The table below lists the volume per atom, minimum direct gap and effective hole mass of 6 crystals that contain carbon. All values were calculated with PBE in VASP.

```
crystal    structure  volume per atom (Å³)  minimum direct gap (eV)  hole mass (mₑ)
Si3CO8          C2/m                   8.0                      3.2             1.6
Si6GeC7          R3m                  10.7                      3.1             0.6
Si5GeSnC5         P3                  12.8                      1.9             0.6
LiAlC       P6_3/mmc                  12.1                      1.8             0.6
Si9C             I-4                  17.9                      1.1             0.3
MgCdB4C4        P2/m                  10.3                      1.1             0.9
```

There is a tendency in the table: where the effective hole mass is larger, the volume per atom is usually smaller. It is a tendency, not a strict law, so some crystals may not follow it. The crystal with the largest volume per atom is Si9C (17.9 Å³), and the one with the smallest volume per atom is Si3CO8 (8.0 Å³).

With PBE, calculated volumes are usually a little larger than measured ones. The densities are therefore slightly too low.